### Density, volume per atom and Fermi velocity of crystals that contain titanium

Listed here are 13 crystals that contain titanium, each with its density, volume per atom and Fermi velocity as calculated in VASP 6.6.1 at the MS2 level.

```
crystal,density (g/cm³),volume per atom (Å³),mean Fermi velocity (×10⁵ m/s)
TiAl (P4/mmm),3.88,16.018,4.0
TiSi (CsCl type),4.25,14.852,2.6
TiNbAlC (R3m),5.25,14.209,3.4
TiNbSiC (R3m),5.57,13.487,4.4
TiAs (NiAs type),5.88,17.330,3.2
Ti3Sn (Cu3Au type),6.17,17.661,1.9
ZrTiN2 (P4/mmm),6.38,10.869,7.5
TiCu (P4/nmm),6.63,13.953,3.8
TiIn (P4/mmm),7.26,18.616,3.9
TiNbRu2 (P4/mmm),9.52,14.954,3.8
HfTi (Cmmm),9.79,19.198,3.0
TiRu2Mo (P4/mmm),9.99,14.372,4.6
TiWCN (R3m),10.69,10.010,6.5
```

On the whole, the Fermi velocity runs against the volume per atom: where the volume per atom is larger, the Fermi velocity tends to be lower. TiIn and TiSi break the pattern: TiIn has the larger volume per atom of the two (18.616 Å³ versus 14.852 Å³), and still its Fermi velocity (3.9 ×10⁵ m/s) is higher than that of TiSi (2.6 ×10⁵ m/s). TiAl and TiNbAlC also go against the tendency. The volume per atom of TiAl is larger at 16.018 Å³, compared with 14.209 Å³ for TiNbAlC, but its Fermi velocity is higher, 4.0 ×10⁵ m/s against 3.4 ×10⁵ m/s. Taken as a group, the 3 crystals that contain carbon have a mean volume per atom of 12.569 Å³, the others one of 15.782 Å³.